## Calculated minimum optical phonon frequency and lattice parameter a of crystals of space group P3m1 that contain sulfur

The table below lists the minimum optical phonon frequency and lattice parameter a of 6 crystals of space group P3m1 that contain sulfur, calculated with LDA in SIESTA 5.4.2.

| crystal | min. optical phonon at Γ (cm⁻¹) | a (Å) |
|---|---|---|
| Ga2CS | 101.31 | 3.446 |
| LiGaS2 | 75.70 | 3.753 |
| Zn3SeS2 | 52.46 | 3.805 |
| Sn3TeSeS | 49.81 | 4.234 |
| In2SeS | 25.38 | 3.923 |
| Cd4TeSe2S | 20.62 | 4.287 |

Start with the extremes: the lattice parameter a is largest for Cd4TeSe2S, at 4.287 Å, and smallest for Ga2CS, at 3.446 Å. In most cases a crystal with a higher minimum optical phonon frequency than another has a smaller lattice parameter a. In2SeS and Sn3TeSeS break the rule: Sn3TeSeS has a higher minimum optical phonon frequency (49.81 cm⁻¹ against 25.38 cm⁻¹) and still a larger lattice parameter a (4.234 Å against 3.923 Å).